**Exercise: formation energy, density and mean nearest-neighbour distance across crystals that contain caesium**

The table below lists the calculated formation energy, density and mean nearest-neighbour distance of 10 crystals that contain caesium, obtained with SevenNet-0 in SevenNet. Unlike the other columns, the mean atomic mass comes from the chemical formula, not from the calculations.

| crystal | formation energy (eV/atom) | density (g/cm³) | mean atomic mass (u) | mean nearest-neighbour distance (Å) |
|---|---|---|---|---|
| CsTiTlF6 (P3m1) | -3.0075 | 4.936 | 55.5 | 2.173 |
| Cs2YTa2O8 (P4/mmm) | -2.5493 | 6.032 | 65.0 | 2.300 |
| CsTlSnF6 (P3m1) | -2.4910 | 5.026 | 63.3 | 2.226 |
| Cs4TiGeCl12 (R-3m) | -1.7228 | 3.003 | 59.9 | 2.662 |
| CsRbLiInCl6 (R3m) | -1.7218 | 3.177 | 55.3 | 2.781 |
| Cs4HCl2F (Cmmm) | -1.6311 | 3.628 | 77.8 | 3.140 |
| CsPbBr3 (cubic perovskite) | -1.4216 | 4.440 | 116.0 | 3.253 |
| CsRbNa2H4O4 (Cm) | -1.3015 | 2.588 | 27.7 | 1.502 |
| Cs2CuAsBr6 (Fm-3m) | -1.0709 | 4.574 | 88.4 | 2.938 |
| CsSrH3 (cubic perovskite) | -0.4201 | 3.135 | 44.7 | 2.659 |

Of all entries, CsPbBr3 shows the largest mean nearest-neighbour distance (3.253 Å), while CsRbNa2H4O4 shows the smallest (1.502 Å). Next, set mean nearest-neighbour distance against mean atomic mass. On the whole, the crystals with a larger mean nearest-neighbour distance are those with a higher mean atomic mass. Against the tendency, CsRbLiInCl6 combines a larger mean nearest-neighbour distance than Cs2YTa2O8 (2.781 Å against 2.300 Å) with a mean atomic mass that is lower (55.3 u against 65.0 u).